The maximum zone-centre phonon frequency without LO shift and elastic constant C44 of 10 crystals that contain yttrium were computed with PBEsol in Quantum ESPRESSO. The table collects the results. The mean atomic mass follows directly from the formula and was not calculated.

| crystal | structure | mean atomic mass (u) | max. phonon at Γ, no LO shift (cm⁻¹) | C44 (GPa) |
|---|---|---|---|---|
| YB6 | Pm-3m | 22 | 1366.8 | 33.49 |
| YVO4 | I4_1/amd | 34 | 902.1 | 45.84 |
| YAl2GaN4 | P-42m | 34 | 693.9 | 73.97 |
| YSc4N5 | I4/m | 34 | 567.9 | 153.99 |
| Y2InN3 | I4/mmm | 56 | 561.1 | 109.87 |
| YScN2 | P3m1 | 40 | 547.1 | 104.40 |
| YScN2 | P4/mmm | 40 | 527.6 | 141.64 |
| YInN2 | P3m1 | 58 | 523.4 | 45.13 |
| YAl2 | cubic Laves | 48 | 397.9 | 58.16 |
| YInCu2 | Heusler | 83 | 194.2 | 51.83 |

The elastic constant C44 shows no clear trend with the maximum zone-centre phonon frequency without LO shift. The maximum zone-centre phonon frequency without LO shift of YScN2 (P4/mmm) (527.6 cm⁻¹) is close to that of YInN2 (523.4 cm⁻¹). The elastic constant C44, however, is 141.64 GPa for YScN2 (P4/mmm) and 45.13 GPa for YInN2.